Listed below are 6 crystals of the NiAs type with their electronic permittivity, maximum zone-centre phonon frequency without LO shift and minimum direct gap, calculated in Quantum ESPRESSO 7.5 at the PBE level.

```
crystal  electronic relative permittivity  max. phonon at Γ, no LO shift (cm⁻¹)  minimum direct gap (eV)
LiCl                                2.960                                   435                    6.230
BaO                                 4.491                                   412                    2.554
LiBr                                3.433                                   383                    4.894
LiI                                 4.171                                   323                    4.250
MgTe                                9.158                                   298                    1.775
KI                                  2.796                                   132                    3.772
```

Ordering the crystals by electronic permittivity shows that the minimum direct gap is generally smaller where the electronic permittivity is higher. Compared with KI, LiBr has a higher electronic permittivity (3.433 against 2.796) but a minimum direct gap that is larger (4.894 eV against 3.772 eV). This pair runs against the tendency. Of all entries, LiCl has the largest minimum direct gap (6.230 eV) and MgTe the smallest minimum direct gap (1.775 eV).